Using PBEsol as implemented in GPAW 26.7.0, the volume per atom and density were computed for 11 crystals that contain germanium. The table summarizes these values.

| crystal | structure | volume per atom (Å³) | density (g/cm³) |
|---|---|---|---|
| SiGeSn3 | Pm | 29.07 | 5.22 |
| Co8Si7Ge | R3 | 10.80 | 7.12 |
| ZnGeAs2 | P-4m2 | 22.43 | 5.33 |
| SiGe5Sn2 | Fmm2 | 25.22 | 5.17 |
| HfGe3O8 | Cm | 11.86 | 6.12 |
| MgZnGeO4 | Imma | 10.59 | 5.07 |
| Ge5Sn | Cm | 24.72 | 5.40 |
| SiGe2 | C2/c | 21.91 | 4.38 |
| SiGe7 | Cm | 22.57 | 4.93 |
| Cd2Ge2Bi2AsP | P1 | 28.19 | 6.58 |
| ZrHfTiGeO8 | I-4 | 10.46 | 6.85 |

The values of density span the interval between SiGe2, at 4.38 g/cm³, and Co8Si7Ge, at 7.12 g/cm³. Knowing the volume per atom of a crystal in this table does not allow a reliable guess at its density. Density can be written as the mean atomic mass divided by the volume per atom. When these are in u and Å³, the factor 1.6605 gives the density in g/cm³. The crystals MgZnGeO4 and ZrHfTiGeO8 have nearly the same volume per atom (10.59 Å³ and 10.46 Å³), but clearly different values of density (5.07 g/cm³ and 6.85 g/cm³).